## Table of Fermi velocity, formation energy and density for crystals that contain phosphorus

This table holds Fermi velocity, formation energy and density for 10 crystals that contain phosphorus. The values come from r2SCAN calculations in GPAW 26.7.0. Unlike the other columns, the mean atomic mass follows directly from the formula.

| crystal | mean Fermi velocity (×10⁵ m/s) | mean atomic mass (u) | formation energy (eV/atom) | density (g/cm³) |
|---|---|---|---|---|
| MgCuPI (Pmm2) | 3.30 | 61.4 | −0.38 | 3.93 |
| TaNbAsP (Imm2) | 3.38 | 94.9 | −0.90 | 9.45 |
| TaNbP2 (P-6m2) | 4.17 | 84.0 | −1.07 | 8.75 |
| RuPbAsP (P3m1) | 5.07 | 103.5 | 0.02 | 7.10 |
| CoP (NiAs type) | 5.40 | 45.0 | −0.42 | 6.31 |
| NaTaP2 (R-3m) | 5.45 | 66.5 | −0.64 | 5.72 |
| InIrP (half-Heusler) | 5.92 | 112.7 | −0.05 | 10.09 |
| ZnHgP (half-Heusler) | 7.14 | 99.0 | 0.30 | 7.95 |
| B2PN (P-3m1) | 10.20 | 16.7 | 1.30 | 3.56 |
| BP (NiAs type) | 11.07 | 20.9 | 0.87 | 3.36 |

The Fermi velocity ranges from 3.30 ×10⁵ m/s for MgCuPI to 11.07 ×10⁵ m/s for BP. The formation energy tends to be higher where the Fermi velocity is higher. TaNbP2 runs against this: its Fermi velocity is higher than that of MgCuPI (4.17 ×10⁵ m/s against 3.30 ×10⁵ m/s), but its formation energy is lower (−1.07 eV/atom against −0.38 eV/atom). NaTaP2 and RuPbAsP also deviate. The Fermi velocity of NaTaP2 is higher (5.45 ×10⁵ m/s against 5.07 ×10⁵ m/s), but its formation energy, −0.64 eV/atom, is lower than the 0.02 eV/atom of RuPbAsP. Averaged over the 3 crystals that contain tantalum, the Fermi velocity is 4.33 ×10⁵ m/s. The remaining crystals average 6.87 ×10⁵ m/s.